Hafnium-doped crystals: calculated distance to the site's neighbours, change in volume per atom and gap between filled and empty levels

The distance to the site's neighbours, change in volume per atom and gap between filled and empty levels shown here for 15 hafnium-doped crystals were not measured but calculated, with PBEsol as implemented in GPAW.

| crystal | crystal structure | defect | mean distance to neighbours (Å) | change in volume (%) | gap between filled and empty levels (eV) |
|---|---|---|---|---|---|
| NbCu3Se4 | P-43m | Hf-doped, cell of 32 atoms | 2.522 | 0.31 | 0.000 |
| ZrSe2 | Pca2_1 | Hf-doped, cell of 24 atoms | 2.717 | -0.11 | 0.477 |
| Y2ScInN4 | R-3m | Hf-doped, cell of 32 atoms | 2.271 | -0.20 | 0.000 |
| BaSrScTaO6 | F-43m | Hf-doped, cell of 40 atoms | 2.070 | 0.50 | 0.000 |
| YVO4 | I4_1/amd | Hf-doped, cell of 36 atoms | 1.927 | 2.71 | 0.000 |
| ZrSiC2 | P6_3mc | Hf-doped, +1% biaxial strain in the (0001) plane, cell of 32 atoms | 2.135 | -0.09 | 0.858 |
| GeO2 | P4_2/mnm | Hf-doped, cell of 24 atoms | 2.038 | 4.42 | 1.565 |
| Al2InP3 | Cm | Hf-doped, cell of 36 atoms | 2.503 | -0.02 | 0.000 |
| CrCuSnS4 | Imma | Hf-doped, cell of 28 atoms | 2.517 | -0.66 | 0.342 |
| Ti4Pt4SiGe3 | Amm2 | Hf-doped, cell of 24 atoms | 2.605 | 1.34 | 0.880 |
| GeSnO4 | Cmmm | Hf-doped, cell of 24 atoms | 2.068 | 3.82 | 1.309 |
| Ge3N4 | I-43d | Hf-doped, cell of 28 atoms | 2.026 | 2.62 | 1.674 |
| TiSi2O6 | C222 | Hf-doped, cell of 36 atoms | 1.937 | 1.80 | 4.231 |
| TiSi3C4 | P-4m2 | Hf-doped, cell of 32 atoms | 2.115 | 1.43 | 0.860 |
| CdAs2 | I4_122 | Hf-doped, cell of 24 atoms | 2.632 | -1.23 | 0.000 |

Of the crystals in the table, Hf-doped ZrSe2 had the largest distance to the site's neighbours, at 2.717 Å, and Hf-doped YVO4 the smallest, at 1.927 Å. A tendency was apparent for the distance to the site's neighbours to be smaller in crystals whose change in volume per atom was larger. This did not hold for Hf-doped Ti4Pt4SiGe3 and Hf-doped Y2ScInN4. The change in volume per atom of Hf-doped Ti4Pt4SiGe3, 1.34 %, exceeded that of Hf-doped Y2ScInN4, -0.20 %, but the distance to the site's neighbours of Hf-doped Ti4Pt4SiGe3 was larger, at 2.605 Å against 2.271 Å. Hf-doped GeSnO4 and Hf-doped TiSi2O6 also departed from the tendency: the change in volume per atom of Hf-doped GeSnO4 was larger (3.82 % compared with 1.80 %), but its distance to the site's neighbours (2.068 Å) was larger than the distance to the site's neighbours of Hf-doped TiSi2O6 (1.937 Å). Averaged over the 5 crystals that contain oxygen, the distance to the site's neighbours was 2.008 Å, compared with 2.404 Å for the remaining crystals.